This page collects calculated maximum atomic spin moment, work function, density of states near the Fermi level and surface energy for 8 films with (10-10) faces. The calculations used PBEsol in GPAW 26.7.0.

| crystal | crystal structure | film | max. spin moment of an atom (μB) | work function (eV) | DOS within 0.2 eV of the Fermi level (states/eV per atom) | surface energy (J/m²) |
|---|---|---|---|---|---|---|
| MnCrTe2(10-10) | P-3m1 | 10.6 Å | 3.7 | 4.588 | 0.58 | 0.62 |
| MnBi(10-10) | NiAs type | 3.7 Å | 3.4 | 4.249 | 0.48 | 0.77 |
| Cr3NiSb4(10-10) | P-3m1 | 6.8 Å | 2.9 | 4.730 | 0.59 | 1.08 |
| CoPd(10-10) | NiAs type | 4.6 Å | 2.0 | 5.129 | 1.40 | 1.83 |
| CoRh(10-10) | R-3m | 4.5 Å | 1.9 | 4.856 | 1.55 | 2.58 |
| CoAg(10-10) | R-3m | 3.9 Å | 1.9 | 4.705 | 1.61 | 1.55 |
| FeGe(10-10) | P6/mmm | 15.6 Å | 1.7 | 4.593 | 0.84 | 1.67 |
| K2RhF6(10-10) | P-3m1 | 9.9 Å | 0.7 | 5.245 | 0.82 | 0.20 |

A higher density of states near the Fermi level mostly goes with a higher surface energy here. CoAg(10-10) breaks the pattern when set beside CoPd(10-10). Its density of states near the Fermi level is higher (1.61 states/eV per atom against 1.40 states/eV per atom). Its surface energy, however, is lower (1.55 J/m² against 1.83 J/m²). Among the entries, 3 contain cobalt. Their density of states near the Fermi level averages 1.52 states/eV per atom, while the other crystals average 0.66 states/eV per atom.